Change in volume per atom, distance to the site's neighbours and maximum gap near the Fermi level for a set of point defects in crystals that contain sulfur

The change in volume per atom, distance to the site's neighbours and maximum gap near the Fermi level of 7 point defects in crystals that contain sulfur are collected here. Each value is the result of a calculation with PBEsol in GPAW 26.7.0.

| crystal | crystal structure | defect | change in volume (%) | mean distance to neighbours (Å) | max. gap near the Fermi level (eV) |
|---|---|---|---|---|---|
| MgZnAl4S8 | F-43m | Pb-doped, cell of 28 atoms | 3.724 | 2.7094 | 0.6 |
| MnZnS2 | P3m1 | Sn-doped, cell of 36 atoms | 1.908 | 2.6942 | 0.3 |
| BaS | I4/mmm | 12.5% Sb, +1% biaxial strain in the (001) plane | 1.732 | 3.3196 | 1.0 |
| Li2S | antifluorite | Na-doped, cell of 48 atoms | 1.667 | 2.6052 | 3.2 |
| CdS | Imm2 | 12.5% As, +0.75% biaxial strain in the (110) plane | 0.777 | 2.5621 | 0.5 |
| LiAgP2S6 | C2 | 16.7% As | -0.723 | 2.2066 | 0.5 |
| Na3AsS4 | I-43m | Ge-doped, cell of 32 atoms | -0.743 | 2.2334 | 1.4 |

- Where the distance to the site's neighbours is larger, the change in volume per atom is mostly larger too.
- Compare BaS with 12.5% Sb with Pb-doped MgZnAl4S8. With 3.3196 Å against 2.7094 Å, BaS with 12.5% Sb has the larger distance to the site's neighbours. Its change in volume per atom, however, is smaller, at 1.732 % against 3.724 %.
- The change in volume per atom is largest for Pb-doped MgZnAl4S8, at 3.724 %, and smallest for Ge-doped Na3AsS4, at -0.743 %.
- Pb-doped MgZnAl4S8 and Sn-doped MnZnS2 have nearly the same distance to the site's neighbours, 2.7094 Å and 2.6942 Å, but clearly different changes in volume per atom: 3.724 % and 1.908 %.